None of the numbers below were measured. The minimum direct gap, formation energy, volume per atom and density of these 13 crystals that contain tellurium were calculated with PBEsol in the unnamed code.

| crystal | minimum direct gap (eV) | formation energy (eV/atom) | volume per atom (Å³) | density (g/cm³) |
|---|---|---|---|---|
| Y2BeAs2Te (P-6m2) | 1.4 | −0.8024 | 28.7 | 4.484 |
| Pb4Te2SeS (P2/m) | 0.4 | −0.4483 | 30.1 | 8.249 |
| CsTe2O6 (R-3m) | 0.4 | −1.2525 | 15.8 | 5.635 |
| SrZnTeO (Cmcm) | 0.6 | −1.3842 | 23.9 | 5.159 |
| ZnCd2Te3 (Imm2) | 0.8 | −0.3831 | 31.9 | 5.832 |
| Ca2MgTe3 (Cc) | 2.8 | −1.1592 | 39.5 | 3.413 |
| ZnTe (zinc blende) | 1.2 | −0.4010 | 27.9 | 5.741 |
| GaInTe5 (I-4) | 0.9 | −0.2008 | 31.7 | 6.157 |
| Pb4TeS3 (R-3m) | 0.3 | −0.5020 | 27.5 | 7.958 |
| GeTe (rock salt) | 0.2 | −0.0905 | 25.8 | 6.451 |
| Pb5TeSeS3 (R3m) | 0.3 | −0.5093 | 27.6 | 8.043 |
| YCu3Te3 (R-3) | 1.0 | −0.4950 | 22.8 | 6.906 |
| Mg2AlAuTe4 (I-42m) | 1.1 | −0.5168 | 31.3 | 5.191 |

Pb4Te2SeS has the highest density in the table, at 8.249 g/cm³, and Ca2MgTe3 the lowest, at 3.413 g/cm³. Crystals with a larger minimum direct gap tend to have a lower density, though not in every case.

Compare YCu3Te3 with CsTe2O6. YCu3Te3 has a larger minimum direct gap, 1.0 eV against 0.4 eV, and still its density, at 6.906 g/cm³, is higher than that of CsTe2O6, at 5.635 g/cm³. Among the 3 crystals that contain lead, the mean density is 8.083 g/cm³. The remaining crystals average 5.497 g/cm³.